This table covers 7 crystals of space group Cmcm. Their transverse speed of sound and longitudinal speed of sound were obtained from calculations with PBE in VASP.

\begin{tabular}{lrr}
\hline
crystal & transverse speed of sound (km/s) & longitudinal speed of sound (km/s) \\
\hline
Ag2S & 1.169 & 2.43 \\
Li2AgBi & 1.635 & 2.88 \\
BiAsO4 & 2.117 & 3.80 \\
Cu2S & 1.943 & 3.82 \\
NaLiH4Cl2O2 & 2.600 & 4.63 \\
WO3 & 3.117 & 5.93 \\
TaSbO5 & 3.424 & 6.74 \\
\hline
\end{tabular}

In most pairs of crystals, the one whose transverse speed of sound is higher also has the higher longitudinal speed of sound. BiAsO4 has a higher transverse speed of sound than Cu2S (2.117 km/s against 1.943 km/s), yet its longitudinal speed of sound is lower, at 3.80 km/s against 3.82 km/s.